**Maximum atomic spin moment and density of states near the Fermi level of point defects in crystals that contain oxygen**

Below are maximum atomic spin moment and density of states near the Fermi level for 12 point defects in crystals that contain oxygen. All values come from r2SCAN calculations run in the unnamed code.

```json
[
  {"crystal": "Mg2Sc6O", "crystal structure": "Fm-3m", "defect": "Mn-doped, cell of 36 atoms", "max. spin moment of an atom (μB)": 4.187, "DOS within 0.4 eV of the Fermi level (states/eV per atom)": 0.94},
  {"crystal": "LaNiO3", "crystal structure": "R-3c", "defect": "Hf-doped, cell of 40 atoms", "max. spin moment of an atom (μB)": 1.323, "DOS within 0.4 eV of the Fermi level (states/eV per atom)": 0.12},
  {"crystal": "Ba2AlOsO6", "crystal structure": "Fm-3m", "defect": "K-doped, cell of 30 atoms", "max. spin moment of an atom (μB)": 1.274, "DOS within 0.4 eV of the Fermi level (states/eV per atom)": 0.20},
  {"crystal": "NbV3O8", "crystal structure": "Cmmm", "defect": "O interstitial, cell of 25 atoms", "max. spin moment of an atom (μB)": 1.258, "DOS within 0.4 eV of the Fermi level (states/eV per atom)": 0.20},
  {"crystal": "VO2", "crystal structure": "rutile", "defect": "12.5% F", "max. spin moment of an atom (μB)": 1.150, "DOS within 0.4 eV of the Fermi level (states/eV per atom)": 0.36},
  {"crystal": "LiNiP2O7", "crystal structure": "C2", "defect": "Li-on-P antisite, cell of 33 atoms", "max. spin moment of an atom (μB)": 0.975, "DOS within 0.4 eV of the Fermi level (states/eV per atom)": 0.10},
  {"crystal": "HfTi2VO8", "crystal structure": "Cmm2", "defect": "Ga-doped, cell of 24 atoms", "max. spin moment of an atom (μB)": 0.784, "DOS within 0.4 eV of the Fermi level (states/eV per atom)": 0.03},
  {"crystal": "IrO2", "crystal structure": "P4_2/mnm", "defect": "Re-doped, cell of 24 atoms", "max. spin moment of an atom (μB)": 0.753, "DOS within 0.4 eV of the Fermi level (states/eV per atom)": 0.42},
  {"crystal": "CdCu3O4", "crystal structure": "P3m1", "defect": "Cu vacancy (site 3 of 3), cell of 31 atoms", "max. spin moment of an atom (μB)": 0.713, "DOS within 0.4 eV of the Fermi level (states/eV per atom)": 0.54},
  {"crystal": "Al2CuO4", "crystal structure": "spinel", "defect": "Ge-doped, cell of 28 atoms", "max. spin moment of an atom (μB)": 0.594, "DOS within 0.4 eV of the Fermi level (states/eV per atom)": 0.25},
  {"crystal": "CaIrO3", "crystal structure": "Cmcm", "defect": "F-doped, cell of 30 atoms", "max. spin moment of an atom (μB)": 0.421, "DOS within 0.4 eV of the Fermi level (states/eV per atom)": 0.29},
  {"crystal": "Sr2AlMoO6", "crystal structure": "Fm-3m", "defect": "Sr vacancy, cell of 39 atoms", "max. spin moment of an atom (μB)": 0.329, "DOS within 0.4 eV of the Fermi level (states/eV per atom)": 0.26}
]
```

No crystal in the table exceeds the density of states near the Fermi level of Mn-doped Mg2Sc6O, 0.94 states/eV per atom, and none falls below that of Ga-doped HfTi2VO8, 0.03 states/eV per atom. The table shows no clear relation between maximum atomic spin moment and density of states near the Fermi level.